Here we look at 6 films with (100) faces that contain tin. Their ionisation energy and band gap were calculated in VASP with r2SCAN+rVV10, and the table below shows the results. The structures entering these calculations come from an earlier relaxation with PBEsol.

```
crystal        crystal structure             film  ionisation energy (eV)  band gap (eV)
SnSiO4(100)              P-42_1m            4.5 Å                   8.399           3.26
Li2SnO3(100)              Cmc2_1           10.1 Å                   6.530           2.84
SnO2(100)                 rutile           11.9 Å                   8.478           2.02
SnPb4Se5(100)             I4/mmm            4.3 Å                   4.821           1.56
SiSn(100)                   Ama2  6.3 Å, H-capped                   4.927           1.55
PbSnS2(100)                 C2/m           20.6 Å                   4.303           0.60
```

Crystals with a larger band gap tend to have a higher ionisation energy as well. Contrary to this tendency, SnSiO4(100) has a larger band gap than SnO2(100) (3.26 eV against 2.02 eV), while its ionisation energy is lower (8.399 eV against 8.478 eV). As for the ionisation energy, the two ends of the range are marked by SnO2(100) with 8.478 eV and by PbSnS2(100) with 4.303 eV. A mean ionisation energy of 7.802 eV is found for the 3 crystals that contain oxygen, against 4.684 eV for all the others.